**Calculated values of effective electron mass and density across crystals of space group P4/mmm**

Each row of the table corresponds to one of 8 crystals of space group P4/mmm and gives its effective electron mass and density. The values were calculated with WC using SIESTA.

```json
[
  {"crystal": "NaSn2BiO6", "electron mass (mₑ)": 0.3, "density (g/cm³)": 6.937},
  {"crystal": "Ba2ZrSnO6", "electron mass (mₑ)": 0.3, "density (g/cm³)": 6.671},
  {"crystal": "NaTi2BiO6", "electron mass (mₑ)": 0.7, "density (g/cm³)": 6.061},
  {"crystal": "BaSn2PbO6", "electron mass (mₑ)": 0.2, "density (g/cm³)": 7.988},
  {"crystal": "CsPbBr2Cl", "electron mass (mₑ)": 0.2, "density (g/cm³)": 4.523},
  {"crystal": "NaZr2BiO6", "electron mass (mₑ)": 0.4, "density (g/cm³)": 6.116},
  {"crystal": "Ba2ZrHfO6", "electron mass (mₑ)": 0.5, "density (g/cm³)": 7.302},
  {"crystal": "KLaSn2O6", "electron mass (mₑ)": 0.2, "density (g/cm³)": 6.176}
]
```

No clear trend connects the density with the effective electron mass here. With densities of 6.061 g/cm³ and 6.176 g/cm³, NaTi2BiO6 and KLaSn2O6 are almost alike in this respect, yet their effective electron masses differ clearly, at 0.7 mₑ and 0.2 mₑ.